## Computed effective hole mass and density for crystals that contain oxygen

The table below gives the effective hole mass and density for 6 crystals that contain oxygen, all of them calculated with PBEsol in Quantum ESPRESSO 7.5.

\begin{tabular}{lrr}
\hline
crystal & hole mass (mₑ) & density (g/cm³) \\
\hline
Li2NbVO6 (R3) & 1.9 & 4.1 \\
ZrSi2GeO8 (Cmm2) & 1.7 & 5.1 \\
MgZn4CdO6 (R3) & 0.5 & 5.5 \\
GaInCdO4 (R3m) & 1.0 & 6.7 \\
ZrHf2SnO8 (Pmmm) & 1.8 & 7.7 \\
LaAlGa2O6 (R3) & 1.9 & 6.2 \\
\hline
\end{tabular}

In this set, the density is highest for ZrHf2SnO8 and lowest for Li2NbVO6, at 7.7 g/cm³ and 4.1 g/cm³ respectively. The effective hole masses and densities in the table do not vary together in any evident manner.